We calculate the formation energies of 19 crystals of space group Amm2 with PBE, running GPAW, and collect the results in this table. The mean atomic mass column needs only the formula of each crystal, not a calculation.

```
crystal     formation energy (eV/atom)  mean atomic mass (u)
NaScZr2O6                        -3.02                    35
CaSnSeO2                         -1.42                    54
NbGeO3                           -1.82                    43
ZnCdSn2O4                        -1.06                    60
Zn3CdS4                          -0.76                    55
Hf2MnAl2Mo                       -0.34                    94
NbPb2BiO6                        -1.66                    81
Hf3Zn4W3                          0.15                   135
Ge15C                             0.15                    69
Ba8Bi2AsP                        -0.76                   135
Ga4BiSb3                         -0.13                   107
FeCu2Sn                           0.09                    75
In4SbAsP2                        -0.18                    90
Zr2HfNi3                         -0.50                    90
Ag2Au2TeSe                        0.00                   136
TiWO5                            -2.42                    45
CaHf2SnO6                        -2.84                    61
Zn3TlPt3Sn                       -0.20                   138
Zr3Ta3Sn4                        -0.12                   129
```

Averaged over the 7 crystals that contain oxygen, the formation energy comes to -2.03 eV/atom. The other crystals give a mean of -0.22 eV/atom. As a rule, though not without exceptions, the mean atomic mass is higher where the formation energy is higher. Ge15C breaks the pattern relative to Ba8Bi2AsP. Its formation energy is higher (0.15 eV/atom against -0.76 eV/atom), while its mean atomic mass is lower (69 u against 135 u).